For 12 point defects in crystals that contain niobium, the density of states near the Fermi level and change in volume per atom were calculated with PBE in VASP. The results follow.

| crystal | crystal structure | defect | DOS within 0.4 eV of the Fermi level (states/eV per atom) | change in volume (%) |
|---|---|---|---|---|
| TaNbAl6 | P4/mmm | 4.17% Zn | 0.2 | 0.013 |
| Nb3B4 | Immm | 16.7% Cr, −2% biaxial strain in the (001) plane | 0.4 | −1.532 |
| TiNb3N4 | P-6m2 | 25% C | 0.5 | 1.493 |
| Ti3NbCN3 | R3m | 16.7% O | 0.5 | 0.607 |
| Ta3Nb2C5 | R-3m | Zr-doped, cell of 40 atoms | 0.3 | 0.674 |
| HfNbCN | P4/mmm | 12.5% P | 0.3 | 3.163 |
| Ta4NbC5 | I4/mmm | 20% N | 0.3 | −0.696 |
| Ta2NbN3 | P-6 | 16.7% Zr | 0.1 | 1.029 |
| NbSiC2 | P3m1 | Sb-doped, cell of 36 atoms | 0.4 | 2.284 |
| Hf2TiNbN4 | P2/m | Bi-doped, cell of 32 atoms | 0.4 | 2.872 |
| TaNbN2 | Pmma | Zr-doped, cell of 32 atoms | 0.2 | 0.677 |
| NbSnS2 | P6_3/mmc | Ga-doped, cell of 32 atoms | 0.4 | −0.509 |

Within this set, the change in volume per atom does not follow the density of states near the Fermi level in any recognizable way. Averaged over the 6 crystals that contain nitrogen, the change in volume per atom is 1.640 %. The remaining crystals average 0.039 %. HfNbCN with 12.5% P shows the largest change in volume per atom of the set, 3.163 %, and Nb3B4 with 16.7% Cr the smallest, −1.532 %.